# Calculated lattice parameter c, Young's modulus and lattice parameter b of crystals of space group Fmm2 that contain sulfur

Calculated values (PBEsol, the unnamed code) of the lattice parameter c, Young's modulus and lattice parameter b are tabulated for 14 crystals of space group Fmm2 that contain sulfur.

```
crystal,c (Å),Young's modulus (GPa),b (Å)
Ag2HgGeSe2S2,11.648,43.6,8.256
Zn2AlAgSe2S2,10.928,68.1,7.961
Cu2HgSiSe2S2,10.542,72.3,7.884
Mg2ZnHgTe2S2,11.779,44.6,8.616
MgCu2SiSe2S2,10.423,72.2,7.805
TiZnCu2Se2S2,10.674,48.9,7.702
GaCd2AgSe2S2,11.347,49.1,8.327
Zn2AlAgS2O2,9.308,68.0,7.505
ZnAg2GeSe2S2,12.002,52.6,7.883
ZnCu2SnSe2S2,11.054,73.9,7.826
ZnCu2PbSe2S2,11.090,59.0,7.918
CdAg2GeSe2S2,11.686,44.4,8.208
CdCu2SnSe2S2,11.136,62.5,8.003
MgAg2GeSe2S2,11.605,42.9,8.144
```

Crystals with a higher Young's modulus mostly have a smaller lattice parameter c. An exception is ZnAg2GeSe2S2: its Young's modulus is higher than that of MgAg2GeSe2S2 (52.6 GPa against 42.9 GPa), yet its lattice parameter c is larger (12.002 Å against 11.605 Å). ZnCu2SnSe2S2 has the highest Young's modulus (73.9 GPa) and MgAg2GeSe2S2 the lowest Young's modulus (42.9 GPa).